# Calculated gap between filled and empty levels and maximum atomic spin moment for point defects in crystals that contain silicon

Each of the 12 point defects in crystals that contain silicon in the table was calculated with r2SCAN in Quantum ESPRESSO, and the table gives the resulting gap between filled and empty levels and maximum atomic spin moment. Structural relaxation was carried out in advance with PBEsol, and the values were calculated for those structures.

```
crystal    crystal structure                                      defect  gap between filled and empty levels (eV)  max. spin moment of an atom (μB)
RuSi                   P2_13         Si-on-Ru antisite, cell of 32 atoms                                     0.000                             0.001
Si                   diamond                Si vacancy, cell of 31 atoms                                     0.000                             0.146
SiO2                  P3_221                                     16.7% B                                     0.000                             0.226
TiSiN2O                   Cc                                    16.7% Cl                                     0.324                             0.376
HfSiO4                  Cmmm                                       25% P                                     0.117                             0.423
MgSiO3                  C2/c                                     8.33% N                                     2.182                             0.542
Mg2SiO4                P-3m1                                     12.5% N                                     1.565                             0.543
TiSi2O6                 C222                                     16.7% N                                     1.254                             0.545
Ti3SiO8                P-4m2                   N-doped, cell of 24 atoms                                     1.050                             0.603
Si3N4                   P31c  Si vacancy (site 2 of 2), cell of 27 atoms                                     0.557                             0.645
Mg4TiSiO8               P3m1                                     12.5% F                                     0.000                             0.653
CoSi                   P2_13                                      25% Fe                                     0.000                             1.265
```

The maximum atomic spin moment ranges from 0.001 μB for the Si-on-Ru antisite in RuSi to 1.265 μB for CoSi with 25% Fe. The maximum atomic spin moment and the gap between filled and empty levels vary largely independently of one another across the table. MgSiO3 with 8.33% N and TiSi2O6 with 16.7% N have nearly the same maximum atomic spin moment (0.542 μB and 0.545 μB), yet their gaps between filled and empty levels differ clearly: 2.182 eV and 1.254 eV.